**Table of density of states near the Fermi level and change in volume per atom: point defects in crystals that contain niobium**

The following table holds 9 point defects in crystals that contain niobium together with their density of states near the Fermi level and change in volume per atom, all calculated by me with PBE in the unnamed plane-wave code.

| crystal | crystal structure | defect | DOS within 0.4 eV of the Fermi level (states/eV per atom) | change in volume (%) |
|---|---|---|---|---|
| NbMoN2 | P-6m2 | 6.25% C | 0.382 | 0.170 |
| ZrNbN2 | P-6m2 | C-doped, cell of 36 atoms | 0.393 | 0.308 |
| HfNbCN | R3m | 7.69% Zr | 0.326 | 0.099 |
| ScNb2VB4 | Amm2 | Ta-doped, cell of 32 atoms | 0.439 | 1.248 |
| TaNbCN | Pmm2 | Ge-doped, cell of 32 atoms | 0.549 | 3.842 |
| Zr2Hf2NbN5 | R3m | 25% Ti | 0.354 | −2.041 |
| ScTaNb2Re2 | Imm2 | 8.33% Zr | 0.558 | 0.562 |
| Ti6NbN7 | R-3m | 14.3% C | 0.422 | 0.909 |
| Ti3NbSi8 | Cm | Mn-doped, cell of 24 atoms | 0.387 | −1.007 |

The change in volume per atom ranges from −2.041 % for Zr2Hf2NbN5 with 25% Ti up to 3.842 % for Ge-doped TaNbCN. In most cases, the crystal with the higher density of states near the Fermi level also has the larger change in volume per atom. The tendency does not hold for ScTaNb2Re2 with 8.33% Zr and Ta-doped ScNb2VB4: although the density of states near the Fermi level of ScTaNb2Re2 with 8.33% Zr (0.558 states/eV per atom) is higher than that of Ta-doped ScNb2VB4 (0.439 states/eV per atom), the change in volume per atom of ScTaNb2Re2 with 8.33% Zr (0.562 %) is smaller than that of Ta-doped ScNb2VB4 (1.248 %). For Ge-doped TaNbCN the density of states near the Fermi level is 0.549 states/eV per atom, for ScTaNb2Re2 with 8.33% Zr it is 0.558 states/eV per atom, nearly the same value. The change in volume per atom, in contrast, is 3.842 % for Ge-doped TaNbCN and 0.562 % for ScTaNb2Re2 with 8.33% Zr.